**Computed volume per atom, formation energy and density of crystals that contain thorium**

Below are 13 crystals that contain thorium. For each one, the table shows the volume per atom, formation energy and density that come out of our SevenNet-l3i5 calculations in SevenNet.

| crystal | structure | volume per atom (Å³) | formation energy (eV/atom) | density (g/cm³) |
|---|---|---|---|---|
| ThO2 | rutile | 17.56 | −3.714 | 8.325 |
| ThO2 | Pnma | 13.97 | −3.742 | 10.459 |
| ThO2 | fluorite | 14.79 | −3.896 | 9.883 |
| Th2CeO6 | Immm | 14.41 | −3.749 | 8.967 |
| ThPt2Si2 | P4/nmm | 18.13 | −1.132 | 12.423 |
| Th2Tl | I4/mcm | 31.34 | −0.104 | 11.807 |
| Th5Sn3 | P6_3/mcm | 31.09 | −0.487 | 10.122 |
| Th5Sb3 | P6_3/mcm | 29.87 | −0.686 | 10.600 |
| ThMn2Ge2 | I4/mmm | 17.65 | −0.496 | 9.169 |
| Th2In | I4/mcm | 30.78 | −0.189 | 10.411 |
| ThPdSn | half-Heusler | 26.26 | −0.872 | 9.637 |
| Th3Si2 | P4/mbm | 25.63 | −0.652 | 9.749 |
| ThOsSi3 | I4mm | 18.11 | −0.671 | 9.287 |

Of all these crystals, ThO2 (fluorite) shows the lowest formation energy at −3.896 eV/atom, while Th2Tl reaches −0.104 eV/atom, the highest formation energy here. When the volume per atom goes up, the formation energy mostly goes up with it.

Not every pair follows it. ThPdSn has a volume per atom of 26.26 Å³ and ThMn2Ge2 one of 17.65 Å³, but the formation energy of ThPdSn is −0.872 eV/atom, which is lower than the −0.496 eV/atom of ThMn2Ge2. The same thing happens with ThO2 (fluorite) and ThO2 (Pnma). Going from ThO2 (Pnma) to ThO2 (fluorite), the volume per atom rises from 13.97 Å³ to 14.79 Å³, and still the formation energy of ThO2 (fluorite), at −3.896 eV/atom, is lower than the −3.742 eV/atom of ThO2 (Pnma). The volume per atom doesn't separate ThO2 (rutile) from ThMn2Ge2 (17.56 Å³ against 17.65 Å³), but the formation energy does: −3.714 eV/atom against −0.496 eV/atom. The 4 crystals that contain oxygen have a mean formation energy of −3.775 eV/atom, and the others have one of −0.588 eV/atom.